The table below lists the minimum direct gaps of 7 crystals of space group P3_221, calculated with HSEsol in VASP. The geometries come from an earlier relaxation with PBEsol. The mean atomic mass needs no calculation, since it follows from the formula alone.

| crystal | minimum direct gap (eV) | mean atomic mass (u) |
|---|---|---|
| CO2 | 8.555 | 14.7 |
| SiO2 | 7.903 | 20.0 |
| GeO2 | 5.294 | 34.9 |
| TiO2 | 5.123 | 26.6 |
| SnO2 | 3.318 | 50.2 |
| Se | 1.002 | 79.0 |
| HgTe | 0.894 | 164.1 |

If the crystals are compared in pairs, the one with the larger minimum direct gap usually has the lower mean atomic mass. GeO2 and TiO2 go against this tendency. The minimum direct gap is larger for GeO2 (5.294 eV) than for TiO2 (5.123 eV), whereas the mean atomic mass of GeO2, 34.9 u, is higher than that of TiO2, 26.6 u.